The following table collects mean nearest-neighbour distance and band gap for 16 sheets that contain magnesium. These are calculated values, obtained with PBE using GPAW.

| crystal | mean nearest-neighbour distance (Å) | band gap (eV) |
|---|---|---|
| MgCd3I8 | 2.99 | 2.4 |
| MgCdI4 | 2.97 | 2.3 |
| Mg3CdI8 | 2.96 | 2.5 |
| MgI2 | 2.95 | 3.7 |
| MgSnI6 | 2.92 | 1.1 |
| MgSnI5Br | 2.83 | 1.1 |
| Mg4I5Br3 | 2.81 | 3.7 |
| MgCdHg2Br8 | 2.77 | 2.2 |
| MgSnIBr5 | 2.70 | 1.7 |
| MgZnCd2Cl8 | 2.54 | 4.1 |
| Mg2SnSe6S | 2.52 | 1.7 |
| MgZnCl4 | 2.50 | 4.5 |
| MgCuCl4 | 2.42 | 0.0 |
| MgAlGaS4 | 2.35 | 0.0 |
| MgBeCl4 | 2.34 | 5.9 |
| Mg3SnO4 | 2.04 | 2.2 |

For these crystals the mean nearest-neighbour distance does not follow the band gap in any clear way. On average, the band gap is 3.6 eV for the 4 crystals that contain chlorine and 2.0 eV for the rest.